We list 12 tantalum vacancies in the table below. Each row shows the maximum shift of a host atom, outward shift of the neighbours, density of states near the Fermi level and defect formation energy of one crystal. These values were computed with LDA in VASP.

```
crystal   crystal structure                                      defect  max. shift of a host atom (Å)  mean outward shift of neighbours (Å)  DOS within 0.4 eV of the Fermi level (states/eV per atom)  defect formation energy (eV)
Ta5Si3               I4/mcm  Ta vacancy (4-fold site), cell of 31 atoms                          0.210                                -0.208                                                       0.37                           1.7
Ta2NbAl9               C2/m                Ta vacancy, cell of 23 atoms                          0.133                                -0.022                                                       0.22                           2.1
TiTaAl6                Cmmm                Ta vacancy, cell of 31 atoms                          0.128                                -0.012                                                       0.33                           2.2
HfTaCN                  R3m                Ta vacancy, cell of 27 atoms                          0.125                                 0.078                                                       0.22                           3.3
TaCo3CuW                R3m                Ta vacancy, cell of 23 atoms                          0.315                                -0.024                                                       1.26                           3.7
TaNbN2                P-6m2                Ta vacancy, cell of 35 atoms                          0.153                                 0.111                                                       0.19                           3.9
TaNb2N3               P-6m2                Ta vacancy, cell of 23 atoms                          0.111                                 0.086                                                       0.28                           4.2
TaSiC2                 P3m1  Ta vacancy (site 2 of 3), cell of 35 atoms                          0.089                                 0.020                                                       0.32                           4.3
Ta2NbN3                 P-6  Ta vacancy (6-fold site), cell of 35 atoms                          0.105                                 0.070                                                       0.20                           4.6
TaNbRu6              P4/mmm                Ta vacancy, cell of 31 atoms                          0.102                                -0.083                                                       1.17                           4.8
TaNbC                  P2/m                Ta vacancy, cell of 23 atoms                          0.091                                 0.072                                                       0.51                           5.3
HfTaC2                 R-3m                Ta vacancy, cell of 27 atoms                          0.102                                 0.094                                                       0.24                           6.8
```

The Ta vacancy in TaCo3CuW has the largest maximum shift of a host atom in the table, at 0.315 Å. The Ta vacancy in TaSiC2 has the smallest, at 0.089 Å. In most cases, the crystal with the larger maximum shift of a host atom has the lower defect formation energy. The Ta vacancy in TaCo3CuW and the Ta vacancy in Ta2NbAl9 go against this tendency. The maximum shift of a host atom of the Ta vacancy in TaCo3CuW is larger, at 0.315 Å against 0.133 Å. Yet its defect formation energy is higher, at 3.7 eV against 2.1 eV.

These defects are uncharged. Their energies refer to atoms exchanged with the pure elements.